For 7 films that contain cadmium, the electron affinity, ionisation energy and band gap given below were calculated with RPBE using GPAW 26.7.0. Before these calculations, the crystal structures had been relaxed with PBEsol.

```
crystal,crystal structure,film,electron affinity (eV),ionisation energy (eV),band gap (eV)
CdO(110),zinc blende,10.8 Å,5.05,5.55,0.50
CdSe(110),rock salt,4.0 Å,4.03,4.99,0.96
Cd4HgTe5(100),I-4,15.4 Å,4.03,4.88,0.84
CdZnS2(11-20),P3m1,7.9 Å,3.76,6.10,2.34
Zn4CdSe4S(100),Imm2,4.0 Å,2.98,5.68,2.70
ZnCdTe2(11-20),R3m,6.6 Å,3.33,5.11,1.78
ZnCd2Te3(110),Cmc2_1,13.2 Å,3.53,5.19,1.65
```

Among these crystals, CdO(110) has the smallest band gap, 0.50 eV, while that of Zn4CdSe4S(100) is largest, 2.70 eV. A larger band gap tends to go with a smaller electron affinity in this table. The tendency does not hold for CdZnS2(11-20) and ZnCdTe2(11-20). Although CdZnS2(11-20) has the larger band gap, 2.34 eV compared with 1.78 eV, its electron affinity of 3.76 eV is larger than the 3.33 eV of ZnCdTe2(11-20).